# Calculated elastic constant C11 and density of crystals that contain oxygen

The table below gives the elastic constant C11 and density for 21 crystals that contain oxygen, all of them calculated with SevenNet-0 in SevenNet. Whether all of these crystals can be prepared is not addressed by calculations of this type, and several of them have so far been proposed only on paper.

| crystal | structure | C11 (GPa) | density (g/cm³) |
|---|---|---|---|
| Rb2O | antifluorite | 57.67 | 3.852 |
| Sr4P2O | I4/mmm | 83.99 | 3.798 |
| KBiO2 | R-3m | 112.83 | 6.449 |
| Cs2Ga2SO3 | R-3m | 120.20 | 4.448 |
| Ba3Ru2O7 | I4/mmm | 135.45 | 6.712 |
| MgBi2O6 | P-42_1m | 135.94 | 7.222 |
| Mg2Zn3Cd2O7 | R3m | 158.94 | 5.069 |
| AlInCu2O4 | R-3m | 164.54 | 5.684 |
| TaPb2BiO6 | R-3 | 171.22 | 9.557 |
| MgGeO2 | R-3m | 213.36 | 4.814 |
| Sr2GaAuO4 | P4/mmm | 214.99 | 6.960 |
| Sr2HfSnO6 | P4/m | 230.69 | 6.795 |
| CeCdCuO4 | I4mm | 233.81 | 7.015 |
| BaSr2Nb3O9 | P-3m1 | 261.08 | 5.857 |
| GaCuSn2O6 | R3 | 262.57 | 6.554 |
| NbO2 | rutile | 294.83 | 5.659 |
| LaYAl2O6 | P4/mmm | 324.86 | 5.874 |
| ZrHfC2O8 | I-4m2 | 333.59 | 6.010 |
| LuAl2GaO6 | R3 | 335.64 | 6.432 |
| AlGa3O6 | R3 | 355.23 | 5.668 |
| ZrO2 | fluorite | 445.28 | 5.995 |

The density ranges from 3.798 g/cm³ for Sr4P2O to 9.557 g/cm³ for TaPb2BiO6. The density and the elastic constant C11 show no consistent relation across these crystals. I find a mean density of 7.743 g/cm³ for the 3 crystals that contain bismuth, and of 5.733 g/cm³ for the rest.